Calculated outward shift of the neighbours and defect formation energy of copper vacancies

We calculated the outward shift of the neighbours and defect formation energy of 11 copper vacancies with PBEsol. The calculations were run in VASP. The results are in the table.

| crystal | crystal structure | defect | mean outward shift of neighbours (Å) | defect formation energy (eV) |
|---|---|---|---|---|
| MgCu2 | cubic Laves | Cu vacancy, cell of 23 atoms | −0.045 | 1.249 |
| Cu3Pd | P4/mmm | Cu vacancy (site 1 of 2), −2% biaxial strain in the (001) plane, cell of 31 atoms | −0.020 | 1.271 |
| VCu3Se4 | P-43m | Cu vacancy, cell of 31 atoms | −0.108 | 1.065 |
| LaCu4Pd | R3m | Cu vacancy (11-fold site), cell of 23 atoms | 0.009 | 0.854 |
| LiYCu4 | F-43m | Cu vacancy, cell of 23 atoms | 0.022 | 1.207 |
| Ba2LaTlCu2O7 | Pmm2 | Cu vacancy, cell of 25 atoms | 0.130 | 1.695 |
| ZnNiCu2 | P4/mmm | Cu vacancy, −1.6% biaxial strain in the (001) plane, cell of 31 atoms | −0.032 | 1.210 |
| CrCuS2 | R3m | Cu vacancy, cell of 27 atoms | 0.005 | 0.083 |
| NaCu4S4 | P-3m1 | Cu vacancy (4-fold site), cell of 35 atoms | 0.010 | 0.924 |
| Mg3Cu2As2Te | P4/mmm | Cu vacancy, cell of 31 atoms | −0.037 | −0.154 |
| CuRhO2 | R-3m | Cu vacancy, +3% biaxial strain in the (0001) plane, cell of 27 atoms | 0.062 | 0.656 |

The outward shift of the neighbours is largest for the Cu vacancy in Ba2LaTlCu2O7, at 0.130 Å. It is smallest for the Cu vacancy in VCu3Se4, at −0.108 Å. We see no clear link between the defect formation energy and the outward shift of the neighbours here. The defects are neutral. Their energies are for atoms exchanged with the pure elements.